The table below holds the elastic constant C44 and Young's modulus for 13 crystals that contain lead. All values are computed with PET-OMAD-S in UPET.

| crystal | C44 (GPa) | Young's modulus (GPa) |
|---|---|---|
| Ni3Pb2S2 (R-3m) | 34.0 | 65 |
| Ge4SnPb (I-4m2) | 28.0 | 57 |
| CdPbTe2 (R-3m) | 24.2 | 51 |
| GePb5C4 (P3m1) | 19.1 | 67 |
| Si3Ge4Pb (P3m1) | 26.9 | 85 |
| SrPb3 (Cu3Au type) | 22.0 | 42 |
| BaPb3Se2S2 (R-3m) | 40.3 | 62 |
| NaPb3 (Cu3Au type) | 17.4 | 35 |
| CdPb3S4 (R-3m) | 34.6 | 62 |
| SnPb2SeS2 (I4/mmm) | 10.7 | 62 |
| SnPb (rock salt) | 5.4 | 41 |
| Si5Ge3PbC3 (P3m1) | 45.3 | 132 |
| Cs2SnPbBrCl5 (P4/mmm) | 4.7 | 27 |

On the whole, a higher Young's modulus goes with a higher elastic constant C44 in this table. GePb5C4 has a higher Young's modulus than Ge4SnPb (67 GPa against 57 GPa), yet its elastic constant C44 is lower (19.1 GPa against 28.0 GPa). Averaged over the 4 crystals that contain germanium, the Young's modulus is 85 GPa. For the rest it is 50 GPa.